Results for point defects in crystals that contain nitrogen: change in volume per atom, density of states near the Fermi level and distance to the site's neighbours

This entry gives the calculated change in volume per atom, density of states near the Fermi level and distance to the site's neighbours for 11 point defects in crystals that contain nitrogen, obtained with PBEsol in VASP.

| crystal | crystal structure | defect | change in volume (%) | DOS within 0.4 eV of the Fermi level (states/eV per atom) | mean distance to neighbours (Å) |
|---|---|---|---|---|---|
| ZrAlMoN3 | I4mm | 6.67% S | 3.344 | 0.38 | 2.4102 |
| ZrHf5N6 | C2/m | 16.7% Se | 11.039 | 0.34 | 2.5749 |
| Zr2HfN3 | P-3m1 | O-doped, cell of 24 atoms | 0.098 | 0.31 | 2.3301 |
| VWN2 | P-6m2 | 16.7% Co | 0.149 | 0.43 | 2.1562 |
| Ta2N | P-31m | 16.7% O | 0.249 | 0.43 | 2.1624 |
| MoN | P6_3mc | P-doped, cell of 32 atoms | 2.942 | 0.44 | 2.3330 |
| Zr5HfN6 | P-6m2 | 16.7% C | 1.378 | 0.26 | 2.2766 |
| ZrHfN2 | P4/nmm | 12.5% Sn | 1.360 | 0.30 | 2.2888 |
| Zr2InN | P6_3/mmc | Mo-doped, cell of 32 atoms | -1.273 | 0.43 | 2.2184 |
| Zr2HfNbN4 | P-6m2 | C-doped, cell of 32 atoms | 0.376 | 0.31 | 2.2480 |
| HfTi3N4 | Cmmm | 25% O | 1.191 | 0.37 | 2.2434 |

Of all entries, ZrHf5N6 with 16.7% Se has the largest distance to the site's neighbours (2.5749 Å) and VWN2 with 16.7% Co the smallest distance to the site's neighbours (2.1562 Å). A larger change in volume per atom generally goes along with a larger distance to the site's neighbours in this table, although the trend is not strict.

Against the trend, the distance to the site's neighbours of HfTi3N4 with 25% O is smaller than that of O-doped Zr2HfN3, 2.2434 Å against 2.3301 Å, although its change in volume per atom is larger, 1.191 % against 0.098 %. Averaged over the 7 crystals that contain zirconium, the distance to the site's neighbours is 2.3353 Å. The remaining crystals average 2.2237 Å.